**Table of density and maximum atomic spin moment for crystals that contain sulfur**

The table covers 9 crystals that contain sulfur. For each one it lists the density and maximum atomic spin moment, as calculated in VASP 6.6.1 with rev-vdW-DF2.

```
crystal    structure  density (g/cm³)  max. spin moment of an atom (μB)
Re2SeS3         P3m1            8.405                             0.190
ReGeSe2S2       P3m1            6.561                             0.660
V4Te6SeS        P3m1            6.351                             0.863
VSnSe2S2       P-3m1            5.004                             1.145
FeReSe2S2       P3m1            7.159                             1.329
Mn2SeS          P4mm            5.276                             1.404
Mn2TeSeS2         Pm            5.299                             2.695
MnPtS4          P2/m            5.886                             2.776
FePS3           C2/m            3.271                             3.090
```

The density runs from 3.271 g/cm³ for FePS3 up to 8.405 g/cm³ for Re2SeS3. Compare maximum atomic spin moment and density and you find that the larger the maximum atomic spin moment, the lower the density, in most but not all cases. A counterexample is MnPtS4, which has a larger maximum atomic spin moment than VSnSe2S2 (2.776 μB against 1.145 μB) and still a density that is higher (5.886 g/cm³ against 5.004 g/cm³). It helps to group the crystals. Those that contain rhenium, 3 in all, have a mean density of 7.375 g/cm³, while the others come to 5.181 g/cm³.

Calculations of this kind do not show whether all of these crystals can be made. Some of them exist only on paper.